# Calculated elastic constant C13, Young's modulus, elastic constant C12 and maximum zone-centre phonon frequency without LO shift for crystals of four elements

For 8 crystals of four elements, the elastic constant C13, Young's modulus, elastic constant C12 and maximum zone-centre phonon frequency without LO shift were calculated with PET-OMat-S using UPET, and the results are given below.

```
crystal	structure	C13 (GPa)	Young's modulus (GPa)	C12 (GPa)	max. phonon at Γ, no LO shift (cm⁻¹)
Zn2HgTe2Se	P3m1	27.3	27.7	28.92	199.59
AlInAg2Te4	I-4	32.8	39.0	33.07	286.12
Mg2Hg2SeS3	P3m1	33.8	45.5	41.42	352.76
ZnSiAsP	R3m	34.9	68.6	66.21	418.37
CrInFeO4	R3m	94.9	76.9	164.12	590.44
ZrFePdSi2	I-4m2	116.1	203.4	130.92	497.58
VAlSiC	R3m	94.4	215.3	92.60	656.64
TiCo6Si3Ge3	P6mm	104.8	275.1	95.42	446.10
```

Of all entries, the elastic constant C12 of CrInFeO4 was highest (164.12 GPa), and that of Zn2HgTe2Se was lowest (28.92 GPa). A higher elastic constant C12 generally went together with a higher elastic constant C13. CrInFeO4 was an exception when compared with ZrFePdSi2. Its elastic constant C12 was higher, 164.12 GPa against 130.92 GPa, and yet its elastic constant C13 was lower, 94.9 GPa against 116.1 GPa.